# Crystals of space group Pm-3 compared by density and volume per atom

This table covers 14 crystals of space group Pm-3. Its columns give the density and volume per atom, computed with PBEsol using VASP 6.6.1. One column is different. The mean atomic mass comes from the formula, not from the calculations.

| crystal | density (g/cm³) | volume per atom (Å³) | mean atomic mass (u) |
|---|---|---|---|
| AgPtW6 | 18.67 | 15.6 | 176 |
| W7Mo | 18.03 | 15.9 | 173 |
| Nb6GaSn | 8.87 | 17.5 | 93 |
| Nb6CoRh | 9.20 | 16.2 | 90 |
| Nb6AlIn | 8.26 | 17.6 | 87 |
| Nb6ZnNi | 8.73 | 16.2 | 85 |
| Zr6ZnCu | 7.15 | 19.6 | 85 |
| Ti6AgIr | 7.77 | 15.7 | 73 |
| V6GaPb | 8.48 | 14.3 | 73 |
| V6HgGe | 8.70 | 13.8 | 72 |
| V6FePd | 7.62 | 12.7 | 58 |
| Cr6AlGa | 7.26 | 11.7 | 51 |
| V6SiGe | 6.57 | 12.8 | 51 |
| V6GaSi | 6.50 | 12.9 | 50 |

Zr6ZnCu has the largest volume per atom here, 19.6 Å³. Cr6AlGa has the smallest, 11.7 Å³. Now compare the mean atomic mass with the volume per atom. Crystals whose mean atomic mass is higher mostly have a larger volume per atom too. This is a tendency, not a strict rule.

AgPtW6 and Zr6ZnCu break the pattern. The mean atomic mass of AgPtW6 is higher: 176 u against 85 u. But its volume per atom is smaller: 15.6 Å³ against 19.6 Å³. Likewise for W7Mo compared with Nb6AlIn. The higher mean atomic mass belongs to W7Mo, with 173 u against 87 u. Its volume per atom should then follow the tendency. Instead it is smaller, with 15.9 Å³ against 17.6 Å³ for Nb6AlIn. Take the 5 crystals that contain vanadium as one group. Their volume per atom averages 13.3 Å³. Everything else averages 16.2 Å³.